**Computed densities of states near the Fermi level for crystals that contain titanium**

Below are densities of states near the Fermi level of 10 crystals that contain titanium, calculated with r2SCAN using VASP. Geometries come from an earlier relaxation with PBE. Mean atomic masses are from the formulas, not from the runs.

| crystal | structure | DOS within 0.2 eV of the Fermi level (states/eV per atom) | mean atomic mass (u) |
|---|---|---|---|
| Ti2N | rutile | 0.5 | 36.6 |
| TiPd5 | F-43m | 0.7 | 96.7 |
| TiAlN | P31m | 0.3 | 29.6 |
| LiTiPbH6 | F-43m | 0.4 | 29.8 |
| Ti2SiGe3 | C2 | 0.3 | 57.0 |
| ScTiBi2O6 | R3 | 0.2 | 60.7 |
| TiTaGe2 | R-3m | 0.6 | 93.5 |
| Ti3Ir3Si2Ge | P-6 | 0.7 | 94.3 |
| TiCu2W | Pmm2 | 0.8 | 89.7 |
| TiTaRu2 | P4/mmm | 0.7 | 107.7 |

- The mean atomic mass and the density of states near the Fermi level tend to move together: higher mean atomic mass, higher density of states near the Fermi level.
- Compare ScTiBi2O6 and LiTiPbH6: the mean atomic mass of ScTiBi2O6 is higher (60.7 u against 29.8 u), while its density of states near the Fermi level is lower (0.2 states/eV per atom against 0.4 states/eV per atom).
- At 0.8 states/eV per atom, the density of states near the Fermi level of TiCu2W is the highest here. The density of states near the Fermi level of ScTiBi2O6, 0.2 states/eV per atom, is the lowest.